### Formation energy and lattice parameter c of crystals of space group I4/mmm that contain boron

The table below gives formation energy and lattice parameter c for 6 crystals of space group I4/mmm that contain boron, calculated with PBEsol using SIESTA 5.4.2.

| crystal | formation energy (eV/atom) | c (Å) |
|---|---|---|
| LaMo2B2 | -0.131 | 11.055 |
| YNi2B2C | -0.577 | 10.394 |
| LaCo2B2 | -0.519 | 10.078 |
| Cu2BC2 | 0.980 | 11.546 |
| LaAu2B2 | -0.136 | 9.402 |
| Li2BC2 | 0.813 | 11.857 |

Li2BC2 has the largest lattice parameter c in the table, at 11.857 Å. The smallest lattice parameter c belongs to LaAu2B2, at 9.402 Å. As a rule, the formation energy is higher where the lattice parameter c is larger. This is a tendency, not a strict law. Compare YNi2B2C with LaAu2B2. Although YNi2B2C has the larger lattice parameter c (10.394 Å, against 9.402 Å), its formation energy of -0.577 eV/atom is lower than the -0.136 eV/atom of LaAu2B2. Of the crystals in the table, 3 contain lanthanum. Their lattice parameter c averages 10.178 Å, while the other crystals average 11.266 Å.